The table below lists the calculated density and bulk modulus of 7 crystals that contain copper. All values were obtained with PET-MAD-S 1.6 in UPET 0.3.1.

| crystal | structure | density (g/cm³) | bulk modulus (GPa) |
|---|---|---|---|
| CuAg3Br4 | P-43m | 5.2 | 35.3 |
| LiCuBrCl | P3m1 | 3.6 | 37.8 |
| YScCu2 | P4/mmm | 5.7 | 76.2 |
| Cu3Au5Sn8 | P2/m | 10.4 | 81.4 |
| AlCuAg | Imma | 7.1 | 98.3 |
| AlGaCu | Fmmm | 6.0 | 105.7 |
| Cu3Au | Cu3Au type | 12.3 | 131.4 |

Among these crystals, Cu3Au has the highest bulk modulus at 131.4 GPa, while CuAg3Br4 has the lowest at 35.3 GPa. There is a broad tendency for the density to be higher in crystals whose bulk modulus is higher. The trend does not hold for AlGaCu and Cu3Au5Sn8. Although the bulk modulus of AlGaCu, 105.7 GPa, is higher than that of Cu3Au5Sn8, 81.4 GPa, its density is lower, at 6.0 g/cm³ against 10.4 g/cm³.